**Calculated formation energies of crystals that contain arsenic**

For 9 crystals that contain arsenic, the formation energies were calculated with rev-vdW-DF2 using VASP. The results are collected in the following table. The mean atomic mass is not a product of the calculations. It is fixed by the chemical formula.

| crystal | structure | mean atomic mass (u) | formation energy (eV/atom) |
|---|---|---|---|
| In2BiAs | P4mm | 128 | 0.03 |
| Pb3As4P2Cl4 | P3m1 | 87 | -0.16 |
| Mo3As2P | P-62c | 78 | -0.36 |
| SnAs2Se5C | P3m1 | 75 | 0.34 |
| GeAs2Se5C | P3m1 | 70 | 0.37 |
| SiAs2Se5C | P3m1 | 65 | 0.40 |
| GaB4As5 | R3m | 49 | 0.06 |
| GaB5As3N3 | P-6m2 | 33 | 0.55 |
| Al2B4AsN5 | Amm2 | 20 | -0.50 |

Comparing the formation energy with the mean atomic mass across the table reveals no clear pattern. GaB5As3N3 shows the highest formation energy, 0.55 eV/atom, whereas Al2B4AsN5 shows the lowest, -0.50 eV/atom.